For each of 8 point defects in crystals that contain phosphorus, the following table gives the distance to the site's neighbours and change in volume per atom as calculated with SevenNet-0+D3(BJ) in SevenNet 0.13.0.

| crystal | crystal structure | defect | mean distance to neighbours (Å) | change in volume (%) |
|---|---|---|---|---|
| RuP2 | Pnnm | 12.5% Co | 2.2477 | −1.8 |
| Ga4As3P | R3m | Si-doped, −0.5% biaxial strain in the (0001) plane, cell of 32 atoms | 2.3791 | −0.4 |
| RuP4 | P-1 | 4.17% Si | 2.3328 | 0.2 |
| Al2GaInP4 | R3m | Si-doped, cell of 32 atoms | 2.4169 | 0.8 |
| Al4GaP5 | R3m | Si-doped, cell of 30 atoms | 2.4080 | 0.8 |
| AlGa5P6 | P3m1 | In-doped, cell of 36 atoms | 2.5064 | 1.4 |
| Y4ZnP4O | P-43m | Cl-doped, cell of 40 atoms | 2.5133 | 1.8 |
| CdP2 | Pna2_1 | Sn-doped, cell of 24 atoms | 2.5177 | 2.9 |

Crystals with a larger distance to the site's neighbours tend to have a larger change in volume per atom as well. One deviation concerns Si-doped Ga4As3P and RuP4 with 4.17% Si, where the distance to the site's neighbours is larger for Si-doped Ga4As3P (2.3791 Å, compared with 2.3328 Å for RuP4 with 4.17% Si) but the change in volume per atom of Si-doped Ga4As3P (−0.4 %) is smaller than that of RuP4 with 4.17% Si (0.2 %). With 2.5177 Å, Sn-doped CdP2 shows the largest distance to the site's neighbours in the table, while the smallest distance to the site's neighbours, 2.2477 Å, belongs to RuP2 with 12.5% Co.